### Crystals of space group Pc that contain phosphorus and their calculated lattice parameter c and volume per atom

Calculations with PBE in GPAW supply the lattice parameter c and volume per atom of 6 crystals of space group Pc that contain phosphorus, and these values make up the table below.

| crystal | c (Å) | volume per atom (Å³) |
|---|---|---|
| Ga4As3P | 6.99 | 23.3 |
| Al4As3P | 6.95 | 22.9 |
| Nb2AsP | 6.27 | 16.8 |
| Ta2AsP | 6.26 | 16.8 |
| TaNbAsP | 6.26 | 16.8 |
| TaNbP2 | 6.18 | 15.9 |

Of the crystals in the table, Ga4As3P has the largest lattice parameter c, at 6.99 Å, and TaNbP2 the smallest, at 6.18 Å. On the whole, crystals with a larger lattice parameter c also have a larger volume per atom. For the 3 crystals that contain tantalum, the mean lattice parameter c amounts to 6.23 Å, compared with 6.74 Å for the remainder of the table.